### Table of mean nearest-neighbour distance, bulk modulus and elastic constant C44 for crystals of space group Pm-3m

Included here are 15 crystals of space group Pm-3m, each with its mean nearest-neighbour distance, bulk modulus and elastic constant C44. The calculations were carried out in SevenNet at the SevenNet-l3i5 level.

\begin{tabular}{lrrr}
\hline
crystal & mean nearest-neighbour distance (Å) & bulk modulus (GPa) & C44 (GPa) \\
\hline
Hf3NbN4 & 2.26 & 270.9 & 72.7 \\
Ca3SbN & 2.64 & 52.7 & 37.7 \\
InFe3C & 2.09 & 257.3 & 47.0 \\
Sc3InC & 2.47 & 87.8 & 44.9 \\
ZrHf3N4 & 2.28 & 258.2 & 92.5 \\
La3GaO & 2.73 & 61.1 & 16.4 \\
CeIr3B & 2.32 & 197.5 & 20.6 \\
VMn3N & 2.01 & 152.8 & 69.6 \\
As & 2.73 & 82.8 & 21.7 \\
Mg3SnO & 2.34 & 87.5 & 32.3 \\
Ca3MgO & 2.72 & 30.9 & 26.5 \\
Te3Se5 & 2.97 & 71.5 & 5.7 \\
La3YO & 2.82 & 53.7 & 13.0 \\
Ti4C3N & 2.16 & 248.0 & 156.1 \\
TiIn3N4 & 2.30 & 193.6 & 71.4 \\
\hline
\end{tabular}

Across the set, mean nearest-neighbour distance ranges from 2.01 Å for VMn3N to 2.97 Å for Te3Se5. There is a broad tendency for a higher elastic constant C44 to go with a smaller mean nearest-neighbour distance. Ca3SbN and CeIr3B go against this tendency. The elastic constant C44 of Ca3SbN is higher (37.7 GPa compared with 20.6 GPa), but its mean nearest-neighbour distance, at 2.64 Å, is larger than the 2.32 Å of CeIr3B.